## Energy above the bulk, layer spacing and band gap of sheets that contain sulfur

The table below lists the energy above the bulk, layer spacing and band gap of 9 sheets that contain sulfur, all calculated with PBE+D3(BJ) in VASP.

```
crystal        form  energy above the bulk (J/m²)  layer spacing (Å)  band gap (eV)
ZrS2       5 layers                          0.43             5.7218          0.825
Zr2HfTiS8  2 layers                          0.39             7.5015          0.738
TaIrS4     2 layers                          0.52             5.7827          0.278
HfTiSe2S2  3 layers                          0.49             5.8590          0.000
PtTeS      5 layers                          0.97             5.4310          0.000
TiWSe2S2   2 layers                          0.59             6.0817          0.000
ZrHf2S6    4 layers                          0.43             5.7482          0.997
TiTaTe2S2  2 layers                          0.56             6.4574          0.000
Ta2Se3S    2 layers                          0.58             6.2456          0.000
```

If you plot the energy above the bulk against the band gap, most points follow a falling trend, so a larger band gap usually means a lower energy above the bulk. Contrary to this tendency, ZrHf2S6 has a larger band gap than Zr2HfTiS8 (0.997 eV against 0.738 eV), while its energy above the bulk is higher (0.43 J/m² against 0.39 J/m²).

Averaged over the 3 crystals that contain zirconium, the energy above the bulk comes to 0.42 J/m², compared with 0.62 J/m² for the rest of the table. The energy above the bulk ranges from 0.39 J/m² for Zr2HfTiS8 up to 0.97 J/m² for PtTeS.